### Table of density, minimum direct gap, effective electron mass and volume per atom for crystals that contain indium

I calculated the density, minimum direct gap, effective electron mass and volume per atom of 7 crystals that contain indium with vdW-DF-cx, using VASP 6.6.1, and the table lists the results.

```
crystal             density (g/cm³)  minimum direct gap (eV)  electron mass (mₑ)  volume per atom (Å³)
GaInS2 (P6_3mc)                 4.4                      1.1                 0.2                 23.71
GaInSe2 (P6_3mc)                5.3                      0.4                 0.1                 26.82
Ca2TaInO6 (P4/mmm)              5.9                      2.7                 0.4                 13.38
InSbSe3 (R3m)                   6.1                      0.5                 0.2                 25.81
InCuO2 (R-3m)                   6.3                      0.7                 0.5                 13.78
TaInGe2O6 (P4/mmm)              6.7                      1.6                 0.3                 13.23
TaInSn2O6 (P4/mmm)              7.6                      1.8                 0.3                 13.67
```

I find the largest effective electron mass for InCuO2 and the smallest for GaInSe2, at 0.5 mₑ and 0.1 mₑ respectively. On the whole, the effective electron mass is smaller where the volume per atom is larger. Compare InCuO2 and TaInGe2O6. Although the volume per atom of InCuO2 (13.78 Å³) is larger than that of TaInGe2O6 (13.23 Å³), the effective electron mass of InCuO2 (0.5 mₑ) is larger than that of TaInGe2O6 (0.3 mₑ). Compare InCuO2 and TaInSn2O6: similar volume per atom, 13.78 Å³ and 13.67 Å³, but distinctly different effective electron mass, 0.5 mₑ and 0.3 mₑ.